The net spin moment per atom and work function of 7 sheets that contain sulfur were obtained from PBE calculations performed with GPAW and are collected in the table. All structures had been relaxed previously, using PBEsol.

```
crystal    net moment per atom (μB)  work function (eV)
TiVS4                         0.068               5.563
VSnSeS3                       0.123               5.622
VSnSe2S2                      0.128               5.547
ZrVS4                         0.168               5.770
HfVS4                         0.171               5.802
Nb2CrS6                       0.366               5.734
Mn2P2Se5S                     0.905               4.659
```

No clear relation between the net spin moment per atom and the work function is apparent in this table.